Here we look at 13 crystals that contain manganese. For each one, the volume per atom, formation energy, density of states near the Fermi level and Fermi velocity were computed with r2SCAN, using VASP 6.6.1, and the results are collected in the table.

| crystal | volume per atom (Å³) | formation energy (eV/atom) | DOS within 0.2 eV of the Fermi level (states/eV per atom) | mean Fermi velocity (×10⁵ m/s) |
|---|---|---|---|---|
| MnAu2Sn (Heusler) | 18.674 | -0.133 | 0.261 | 9.9 |
| MnPt2Sn (Heusler) | 16.544 | -0.508 | 0.399 | 8.4 |
| MnAlCu2 (Heusler) | 12.913 | -0.237 | 0.311 | 8.4 |
| MnPd2Sn (Heusler) | 16.352 | -0.538 | 0.380 | 8.3 |
| MnIn2 (P4/mmm) | 22.753 | -0.044 | 0.533 | 6.7 |
| MnGa2 (P4/mmm) | 16.299 | -0.162 | 0.404 | 6.1 |
| VMn (CsCl type) | 11.633 | -0.151 | 0.264 | 6.0 |
| MnIr (Cmmm) | 14.380 | -0.137 | 0.921 | 4.6 |
| Mn2CoPt (P4/mmm) | 13.335 | -0.455 | 0.455 | 3.9 |
| MnRu (Imma) | 13.754 | -0.029 | 0.710 | 3.6 |
| Mn3Pb (Cu3Au type) | 18.232 | 0.172 | 1.149 | 3.1 |
| Mn2Al (I4/mmm) | 11.288 | 0.006 | 0.923 | 2.2 |
| Mn3Si (Cu3Au type) | 12.578 | -0.154 | 0.761 | 2.0 |

The highest density of states near the Fermi level belongs to Mn3Pb (1.149 states/eV per atom), the lowest to MnAu2Sn (0.261 states/eV per atom). As a rough rule, crystals with a higher density of states near the Fermi level tend to have a lower Fermi velocity. The trend breaks for MnPt2Sn and VMn: MnPt2Sn has a higher density of states near the Fermi level (0.399 states/eV per atom, against 0.264 states/eV per atom for VMn), but the Fermi velocity of MnPt2Sn is higher, at 8.4 ×10⁵ m/s against 6.0 ×10⁵ m/s. If we take only the crystals that contain tin, there are 3 of them, and their mean density of states near the Fermi level is 0.347 states/eV per atom. The remaining ones come to 0.643 states/eV per atom.